Using GPAW at the PBE level, the defect formation energy and gap between filled and empty levels were worked out for 7 fluorine vacancies in crystals that contain fluorine, as the table shows.

```
crystal  crystal structure                                                               defect  defect formation energy (eV)  gap between filled and empty levels (eV)
Na3HfF8               Cmcm                   F vacancy (next to 2 F and 4 Na), cell of 23 atoms                          -0.4                                      0.55
RhF3                  R-3c                                          F vacancy, cell of 31 atoms                           1.7                                      0.00
AlF3                  R-3c                                          F vacancy, cell of 31 atoms                           2.0                                      1.22
RbBiF6                 R-3  F vacancy, +2% biaxial strain in the (0001) plane, cell of 23 atoms                           2.2                                      0.44
MgNiF4                Cmmm                  F vacancy (next to 1 Mg and 2 Ni), cell of 23 atoms                           4.3                                      0.52
BaSr3F8              Pm-3m                                          F vacancy, cell of 23 atoms                           6.4                                      0.34
RbMgF3    cubic perovskite                                          F vacancy, cell of 34 atoms                           6.6                                      0.75
```

In this table, the defect formation energy and the gap between filled and empty levels showed no clear relation to each other. Among these crystals, the F vacancy in RbMgF3 had the highest defect formation energy, at 6.6 eV, and the F vacancy in Na3HfF8 the lowest, at -0.4 eV.

The energies given were for neutral defects, measured against the pure elements as the source and sink of atoms.